# Minimum direct gap and volume per atom across crystals that contain germanium

What follows is a table of 8 crystals that contain germanium. The minimum direct gap and volume per atom in it were calculated at the PBEsol level with the unnamed plane-wave code.

| crystal | structure | minimum direct gap (eV) | volume per atom (Å³) |
|---|---|---|---|
| MgZnGe2O6 | R3 | 3.1 | 9.857 |
| Ti2SiGeO8 | I-4m2 | 2.8 | 10.060 |
| Si3GeO8 | Immm | 3.8 | 8.237 |
| Mg2GeSnO6 | C2/m | 2.3 | 10.053 |
| SiGeSn2O8 | Cmm2 | 1.5 | 10.315 |
| Ge2SnO6 | C222 | 2.6 | 18.311 |
| ZnGeO2 | R-3m | 0.6 | 11.294 |
| Hf4PdPt3Ge4 | P-43m | 0.9 | 18.910 |

As a rough rule, crystals with a larger volume per atom here tend to have a smaller minimum direct gap, though not in every case. For Ge2SnO6 and SiGeSn2O8, the volume per atom is 18.311 Å³ and 10.315 Å³, and the minimum direct gap is 2.6 eV and 1.5 eV. Here the crystal with the larger volume per atom has the larger minimum direct gap, against the tendency. In this set, Hf4PdPt3Ge4 has the largest volume per atom, 18.910 Å³, and Si3GeO8 the smallest, 8.237 Å³.